Using GPAW 26.7.0 at the PBEsol level, we calculated the formation energies of 12 crystals of space group Pmm2. The values are listed below. The mean atomic mass needs no calculation, since it follows from the formula alone.

```
crystal     mean atomic mass (u)  formation energy (eV/atom)
WTeO6                         51                       -1.49
Nb4AsP3                       67                       -1.02
SrHfTiPbO6                    62                       -2.88
Si5Ge2Sn5                     73                        0.11
Sc2ZnAuGe2                    83                       -0.65
In4SbAsP2                     90                       -0.15
TaNb5C6                       60                       -0.22
NiPdSi2                       55                       -0.53
Ag7Pd                        108                       -0.01
Ge5Sn7                       100                        0.04
YSc3In2N6                     45                       -1.24
Zn6Te2SeS3                    69                       -0.61
```

Si5Ge2Sn5 has the highest formation energy in the table, at 0.11 eV/atom, whereas the lowest formation energy belongs to SrHfTiPbO6, at -2.88 eV/atom. As the mean atomic mass becomes higher, the formation energy mostly becomes higher too, with some exceptions. Nb4AsP3 and NiPdSi2 go against this tendency. The mean atomic mass is higher for Nb4AsP3 (67 u) than for NiPdSi2 (55 u), whereas the formation energy of Nb4AsP3, -1.02 eV/atom, is lower than that of NiPdSi2, -0.53 eV/atom.

Calculations of this kind do not tell us whether all of these crystals can actually be made, and some of them exist only on paper.